Calculated outward shift of the neighbours and defect formation energy of platinum vacancies

Calculations with PET-OMAD-S, run in UPET 0.3.1, provide the outward shift of the neighbours and defect formation energy of the 12 platinum vacancies below.

```
crystal     crystal structure                                                                  defect  mean outward shift of neighbours (Å)  defect formation energy (eV)
Ga3Pt5                   Cmmm                    Pt vacancy (next to 6 Ga and 6 Pt), cell of 31 atoms                                -0.051                          0.23
PtSi                     Pnma                                            Pt vacancy, cell of 31 atoms                                -0.096                          0.48
PtTe2               CdI2 type                                            Pt vacancy, cell of 26 atoms                                 0.166                          0.75
Al2Pt            antifluorite                                            Pt vacancy, cell of 47 atoms                                -0.033                          0.98
La3Pt3Bi4               I-43d                                            Pt vacancy, cell of 39 atoms                                -0.057                          1.15
PdPt                   P4/mmm  Pt vacancy, −0.75% biaxial strain in the (001) plane, cell of 31 atoms                                -0.040                          1.49
PtS                  P4_2/mmc   Pt vacancy, +1.5% biaxial strain in the (001) plane, cell of 31 atoms                                -0.013                          1.67
BaPtP                   P2_13                                            Pt vacancy, cell of 23 atoms                                 0.162                          1.82
PdPt7Si7Ge                 Pm                              Pt vacancy (site 5 of 7), cell of 31 atoms                                -0.111                          1.87
ScTaGa2Pt2             Pmc2_1                              Pt vacancy (4-fold site), cell of 23 atoms                                -0.526                          2.18
LiMg2Pt               Heusler                                            Pt vacancy, cell of 31 atoms                                 0.032                          2.85
Al6Pt3Ir                 P3m1                              Pt vacancy (site 1 of 3), cell of 29 atoms                                -0.017                          3.09
```

At 3.09 eV, the defect formation energy of the Pt vacancy in Al6Pt3Ir is the highest in the table. The lowest defect formation energy belongs to the Pt vacancy in Ga3Pt5, with 0.23 eV. The table reveals no clear link between the outward shift of the neighbours and the defect formation energy.

Each defect is neutral, and its energy counts atoms as exchanged with the pure elements.